Below are calculated density, volume per atom, elastic constant C12 and shear modulus for 6 elemental crystals. The calculations used vdW-DF2 and ran in SIESTA.

```
crystal       density (g/cm³)  volume per atom (Å³)  C12 (GPa)  shear modulus (GPa)
W (bcc)                 17.98                16.978     188.34                134.6
Ta (bcc)                15.75                19.075     154.39                 54.0
Si (diamond)             2.15                21.662      42.43                 61.0
Mg (hcp)                 1.77                22.858      23.79                 19.2
Li (fcc)                 0.60                19.155      14.39                  5.8
Sr (bcc)                 2.85                51.026      12.77                 11.8
```

W has the highest elastic constant C12 in the table, at 188.34 GPa. Sr has the lowest, at 12.77 GPa. In most cases, the crystal with the higher elastic constant C12 also has the higher shear modulus. Ta and Si go against the trend. The elastic constant C12 is 154.39 GPa for Ta and 42.43 GPa for Si. But the shear modulus is 54.0 GPa for Ta and 61.0 GPa for Si, so it is lower for Ta.